Crystals of three elements and their Poisson's ratio and elastic constant C44

The following table contains calculated values: the Poisson's ratio and elastic constant C44 of 12 crystals of three elements, obtained with PET-OMat-S in UPET 0.3.1.

```
crystal      structure  Poisson's ratio  C44 (GPa)
LuPdSb    half-Heusler             0.28         52
GaAlP2           P-4m2             0.24         62
Nb2SiC            R-3m             0.40         26
Sc3HfCu8           R3m             0.33         39
CdSnS2            R-3m             0.34         24
ZnSnN2            P3m1             0.28         51
K2InTl           F-43m             0.39          3
Co2NiTe4        spinel             0.34         28
CoAg2Sn2         P-6m2             0.31         37
ScReC2        P6_3/mmc             0.24        179
TiCu2Au         P4/mmm             0.38         74
ScInCu2        Heusler             0.29         71
```

As the elastic constant C44 increases, the Poisson's ratio mostly decreases. TiCu2Au and ZnSnN2 form an exception: with elastic constant C44 values of 74 GPa and 51 GPa, the Poisson's ratio of TiCu2Au (0.38) is higher than that of ZnSnN2 (0.28).